Table of band gap and mean nearest-neighbour distance for crystals that contain strontium

I calculated band gap and mean nearest-neighbour distance for 19 crystals that contain strontium with PBE+D3(BJ), using SIESTA. The results are collected in the table below.

| crystal | band gap (eV) | mean nearest-neighbour distance (Å) |
|---|---|---|
| SrLi2SnS4 (I-42m) | 2.29 | 2.5175 |
| Sr2Si (Pnma) | 0.31 | 3.1816 |
| Sr3PbO (Pm-3m) | 0.00 | 2.7840 |
| BaNaSrClO6 (F-43m) | 0.71 | 1.9937 |
| SrLa4HgSe8 (I-4) | 0.69 | 2.9681 |
| SrGaSiH (P3m1) | 0.30 | 2.1114 |
| BaSr2Sn3O9 (P-3m1) | 0.48 | 2.2283 |
| NaSr2ClO6 (Fm-3m) | 0.90 | 1.9653 |
| SrSnO3 (cubic perovskite) | 0.68 | 2.2277 |
| Ba2SrSn3O9 (P-3m1) | 0.30 | 2.2474 |
| KSr2AsCl2 (P-6m2) | 0.72 | 3.1074 |
| SrCaF4 (R-3m) | 6.87 | 2.4016 |
| K5Sr2As3 (I4/mmm) | 0.36 | 3.3347 |
| KSr2AsI2 (P-6m2) | 1.20 | 3.2835 |
| KSr2AsBr2 (P-6m2) | 0.82 | 3.1777 |
| Sr3SnO (Pm-3m) | 0.00 | 2.7705 |
| SrF2 (fluorite) | 6.94 | 2.5102 |
| Sr6SnPbO2 (Fm-3m) | 0.00 | 2.7771 |
| Sr2InSbO6 (P4/mmm) | 0.00 | 2.1822 |

The band gap and the mean nearest-neighbour distance do not appear to be related in any clear way here. Although the band gap of SrLa4HgSe8 (0.69 eV) is close to that of SrSnO3 (0.68 eV), their mean nearest-neighbour distances differ clearly, at 2.9681 Å and 2.2277 Å. The series KSr2AsCl2 0.72 eV, KSr2AsBr2 0.82 eV, KSr2AsI2 1.20 eV shows the band gap rising at each step down the group.